Listed here are 12 point defects in crystals that contain carbon with their density of states near the Fermi level and distance to the site's neighbours. All values were calculated with PBEsol in Quantum ESPRESSO 7.5.

| crystal | crystal structure | defect | DOS within 0.4 eV of the Fermi level (states/eV per atom) | mean distance to neighbours (Å) |
|---|---|---|---|---|
| Ta3AlC2 | P6_3/mmc | 5.56% Zr | 0.237 | 2.2432 |
| Hf3TiC4 | Pm-3m | Si-doped, cell of 32 atoms | 0.164 | 2.4356 |
| Ti4TaC5 | R-3m | 20% N | 0.280 | 2.1837 |
| TiC | rock salt | Bi-doped, cell of 32 atoms | 0.226 | 2.2858 |
| Zr2CN | R-3m | 25% B | 0.252 | 2.3316 |
| TaMoCN | P-6m2 | 25% B | 0.523 | 2.2821 |
| Nb2C | CdI2 type | W-doped, cell of 27 atoms | 0.475 | 2.1315 |
| Zr3HfC4 | P4/mmm | W-doped, cell of 32 atoms | 0.194 | 2.2325 |
| Ti6P5C | P2/m | 20% O | 0.572 | 2.2487 |
| TaCrC2 | R-3m | 25% Mn | 0.512 | 2.0828 |
| Ti6CN5 | P2/m | 20% P | 0.417 | 2.3494 |
| LiC6 | P6/mmm | 8.33% B | 0.114 | 1.5022 |

In this set of crystals, the distance to the site's neighbours does not follow the density of states near the Fermi level in any clear way.